Using SIESTA with PBE+U, we calculated the volume per atom, density and band gap for 15 crystals that contain potassium. The table shows what came out.

```
crystal           volume per atom (Å³)  density (g/cm³)  band gap (eV)
K2TaVO6 (Fm-3m)                   12.1             5.56          0.760
K2TaNbO6 (Fm-3m)                  13.0             5.71          1.670
K2TaSbO6 (Fm-3m)                  13.2             6.01          1.714
K2TaNbO6 (R3m)                    13.2             5.65          2.070
K2TaBiO6 (Fm-3m)                  14.3             6.56          0.000
KNaNiF4 (I4mm)                    14.7             3.17          4.954
K2NiF6 (Fm-3m)                    14.9             3.10          2.213
KNaCoF4 (I4mm)                    15.2             3.08          3.120
K2MgF4 (I4/mmm)                   15.4             2.74          6.425
K2NiF4 (I4/mmm)                   15.6             3.25          5.344
K2CoF4 (I4/mmm)                   15.9             3.18          0.000
RbKNiF6 (F-43m)                   15.9             3.44          2.256
KNaPdF4 (Fmm2)                    16.8             3.46          0.000
K2MnF4 (I4/mmm)                   17.0             2.92          3.925
K2NiO2 (I4/mmm)                   20.5             2.74          2.415
```

KNaNiF4 (3.17 g/cm³) and K2CoF4 (3.18 g/cm³) match closely in density. In band gap they are clearly apart, with 4.954 eV and 0.000 eV. As a rule of thumb for this table, the band gap is smaller in crystals whose density is higher.

K2TaNbO6 (R3m) and K2CoF4 go against this. Although K2TaNbO6 (R3m) has the higher density of the two, 5.65 g/cm³ against 3.18 g/cm³, its band gap is larger, 2.070 eV against 0.000 eV. A similar exception appears for K2TaSbO6 and KNaPdF4. Here the density of K2TaSbO6 is higher, 6.01 g/cm³ against 3.46 g/cm³ for KNaPdF4, but the band gap of K2TaSbO6 is larger: 1.714 eV compared with 0.000 eV. Taking only the 5 crystals that contain tantalum, we get a mean band gap of 1.243 eV. The other crystals give 3.065 eV.